Here we have 9 crystals of space group Pmmn. For each one, the formation energy and Fermi velocity were calculated with PBEsol in VASP.

| crystal | formation energy (eV/atom) | mean Fermi velocity (×10⁵ m/s) |
|---|---|---|
| NiSi | -0.5492 | 5.912 |
| PdSi | -0.5912 | 7.217 |
| AgPt | -0.0045 | 7.103 |
| CuIr | 0.1216 | 2.813 |
| CoPd | 0.0670 | 2.932 |
| AlCu | -0.1538 | 8.297 |
| ZrTi | 0.0759 | 2.526 |
| CoCu | 0.1147 | 3.090 |
| CuRh | 0.0761 | 2.407 |

CuIr has the highest formation energy here, 0.1216 eV/atom. PdSi has the lowest, -0.5912 eV/atom. The formation energy and the Fermi velocity tend to go opposite ways. A higher formation energy usually comes with a lower Fermi velocity. There can be exceptions. Not every pair follows this. For CuIr, the formation energy is 0.1216 eV/atom, above the 0.0761 eV/atom of CuRh. But the Fermi velocity of CuIr is 2.813 ×10⁵ m/s, which is higher than the 2.407 ×10⁵ m/s of CuRh. Group the crystals. The 4 that contain copper have a mean formation energy of 0.0397 eV/atom. The remaining ones have a mean of -0.2004 eV/atom.